The maximum atomic spin moment and band gap on the k-point mesh of 11 crystals of space group P4_2/mnm were calculated with r2SCAN, using VASP, and are collected in the table. The crystal structures had previously been relaxed with PBE+U. A gap below 0.1 eV counts as zero. The mean atomic mass column is obtained from the formula, not from the calculations.

```
crystal,mean atomic mass (u),max. spin moment of an atom (μB),gap on the k-point mesh (eV)
Mn2ReO6,43.6,4.0,0.0
MnCu3O3,41.9,3.6,0.0
Cr2ReO6,42.9,2.9,0.4
K2Zn2Fe4O7,36.3,3.5,0.4
Rb2Zn2Fe4O7,42.5,3.5,0.4
Co2SO6,27.3,2.9,0.6
KNa2CrO3,26.4,2.8,0.7
Cs2Na4Ni2O5,42.7,1.4,0.9
NaMnTl2O3,76.4,3.6,1.0
K2NaVO3,28.6,0.0,1.2
Cs2K4Co2O5,47.7,2.4,1.5
```

On the whole, the maximum atomic spin moment is smaller where the band gap on the k-point mesh is larger. The tendency does not hold for NaMnTl2O3 and Cr2ReO6. Although NaMnTl2O3 has the larger band gap on the k-point mesh of the two (1.0 eV, 0.4 eV), its maximum atomic spin moment of 3.6 μB is larger than the 2.9 μB of Cr2ReO6.